### Calculated density and mean nearest-neighbour distance of crystals of space group P-6m2

For 10 crystals of space group P-6m2, the table gives the density and mean nearest-neighbour distance as calculated with PBE in CP2K.

```
crystal     density (g/cm³)  mean nearest-neighbour distance (Å)
Ba6NaSc               3.497                                4.133
Y4As2Te3              5.161                                3.010
Pt2SnBi              13.222                                2.792
CuPd2Sn               8.678                                2.661
Mn4SbAs3              6.541                                2.606
TaNbGaCo3            10.829                                2.499
ZrCo6PtGe5            9.452                                2.478
RbCa4AsO3             2.691                                2.408
GaInN2                6.384                                2.087
LiZnB2                3.726                                1.923
```

Across the table, density and mean nearest-neighbour distance vary without a clear pattern between them. Of all crystals in the table, Ba6NaSc has the largest mean nearest-neighbour distance (4.133 Å) and LiZnB2 the smallest (1.923 Å). These results say nothing about whether every crystal here can actually be made. Some exist only on paper.